# A table of band gaps for crystals that contain arsenic

For 16 crystals that contain arsenic, the following table gives the band gaps as calculated with r2SCANh in VASP. The atomic positions and cell shapes were relaxed in advance, using r2SCAN. The mean atomic mass is fixed by the formula, so it is not a calculated result like the rest.

\begin{tabular}{lrrr}
\hline
crystal & structure & mean atomic mass (u) & band gap (eV) \\
\hline
TaNbAs2 & Cm & 105.9 & 0.00 \\
GaIn5Sb3As3 & Cm & 102.8 & 0.36 \\
TaNbAsP & Cm & 94.9 & 0.00 \\
GaIn5As6 & Cm & 91.1 & 0.54 \\
Ta3Nb3AsP5 & Cm & 87.6 & 0.00 \\
AlIn4As4P & Imm2 & 81.7 & 1.03 \\
In3AsP2 & I-4m2 & 80.2 & 1.10 \\
Ga3SbAs2 & Imm2 & 80.1 & 1.03 \\
Zn2Sn2SbAsP2 & P1 & 78.4 & 0.98 \\
Al3Ga3Sb2As4 & Cm & 69.4 & 1.58 \\
Ag3AsS4 & I-42m & 65.8 & 1.41 \\
AlGa4As4P & Imm2 & 63.7 & 1.96 \\
Al2SbAs & R3m & 62.7 & 1.31 \\
NaSrAs & half-Heusler & 61.8 & 2.23 \\
Ga2AsP & P-4m2 & 61.3 & 2.01 \\
MgSiAsP & I2\_12\_12\_1 & 39.6 & 2.02 \\
\hline
\end{tabular}

Al2SbAs and NaSrAs have nearly the same mean atomic mass (62.7 u and 61.8 u), but their band gap differs clearly (1.31 eV against 2.23 eV). If you sort the crystals by mean atomic mass, the band gap generally falls as you go, if not at every single step. Not every crystal fits, though. GaIn5Sb3As3 has a higher mean atomic mass than Ta3Nb3AsP5 (102.8 u against 87.6 u), yet a larger band gap (0.36 eV against 0.00 eV).